**Distance to the site's neighbours, maximum atomic spin moment, change in volume per atom and gap between filled and empty levels of phosphorus-doped crystals that contain oxygen**

This page collects calculated distance to the site's neighbours, maximum atomic spin moment, change in volume per atom and gap between filled and empty levels for 7 phosphorus-doped crystals that contain oxygen. The calculations were carried out in the unnamed plane-wave code at the PBEsol level.

```
crystal  crystal structure                     defect  mean distance to neighbours (Å)  max. spin moment of an atom (μB)  change in volume (%)  gap between filled and empty levels (eV)
GaAgO2              Pna2_1  P-doped, cell of 32 atoms                           2.3089                             0.164                   2.2                                       0.0
BaZrO3    cubic perovskite  P-doped, cell of 40 atoms                           2.4289                             0.427                   2.6                                       0.2
Cr2O3                 R-3c  P-doped, cell of 40 atoms                           2.1704                             2.184                   2.5                                       0.3
ZrTiO4              Pmc2_1  P-doped, cell of 24 atoms                           2.6667                             0.415                  -2.3                                       0.5
Ba3MoO6               C2/m  P-doped, cell of 30 atoms                           2.5636                             0.459                   4.2                                       0.7
MgTi2O5               Cmcm  P-doped, cell of 48 atoms                           2.4303                             0.408                   3.1                                       0.7
CdSO4               Pmn2_1  P-doped, cell of 24 atoms                           2.1112                             0.325                   7.1                                       1.0
```

The largest maximum atomic spin moment in the table is found for P-doped Cr2O3 (2.184 μB), the smallest for P-doped GaAgO2 (0.164 μB). No clear relation between maximum atomic spin moment and distance to the site's neighbours is seen in this table.